Exercise: linear thermal expansion coefficient at 300 K and shear modulus for crystals with the fluorite structure

Below are 9 crystals with the fluorite structure. For each one the linear thermal expansion coefficient at 300 K and shear modulus were calculated with PBEsol, using VASP.

```
crystal	linear thermal expansion at 300 K (×10⁻⁶/K)	shear modulus (GPa)
SrBr2	24.8	11
PbF2	25.8	24
SrI2	27.2	8
SrF2	17.7	34
BaH2	10.9	18
CaCl2	25.9	15
PdGe2	12.3	7
BaF2	18.1	26
SrCl2	22.7	15
```

Sort the crystals by linear thermal expansion coefficient at 300 K. The shear modulus then rises and falls without a clear trend. Now group the crystals. Those that contain fluorine number 3. Their shear modulus averages 28 GPa, against 12 GPa for the others.